For this exercise we calculated the band gaps of 12 crystals of three elements with G0W0@PBE, using VASP 6.6.1, and collected the results in the table. Each crystal structure was first relaxed with LDA, and the calculations started from these geometries. The mean atomic mass is included for comparison. It is taken from the formula and does not depend on the calculations.

| crystal | mean atomic mass (u) | band gap (eV) |
|---|---|---|
| GaTlSe2 (I4/mcm) | 108.0 | 0.8 |
| MgHgSe2 (R3m) | 95.7 | 0.9 |
| AlTlSe2 (I4/mcm) | 97.3 | 1.0 |
| GaInN2 (Pmn2_1) | 53.1 | 1.2 |
| GaInP2 (P3m1) | 61.6 | 1.5 |
| Ga4AsP3 (Pmm2) | 55.8 | 1.9 |
| NaBr2F (P4/mmm) | 50.4 | 2.5 |
| NaBrF (I4/mmm) | 40.6 | 3.4 |
| Rb2TeCl6 (Fm-3m) | 56.8 | 3.7 |
| MgZn2S3 (P3m1) | 41.9 | 3.8 |
| Hf3TiO8 (Pmm2) | 59.3 | 4.5 |
| SrAs2O6 (P-31m) | 37.1 | 6.2 |

Of the crystals in the table, SrAs2O6 has the largest band gap, 6.2 eV, and GaTlSe2 has the smallest, 0.8 eV. In most cases, the crystal with the larger band gap has the lower mean atomic mass. The tendency does not hold for Hf3TiO8 and NaBr2F. The band gap of Hf3TiO8 is larger, 4.5 eV against 2.5 eV, but its mean atomic mass, 59.3 u, is higher than that of NaBr2F, 50.4 u. Among the crystals that contain selenium, 3 in number, the band gap averages 0.9 eV. The other crystals average 3.2 eV.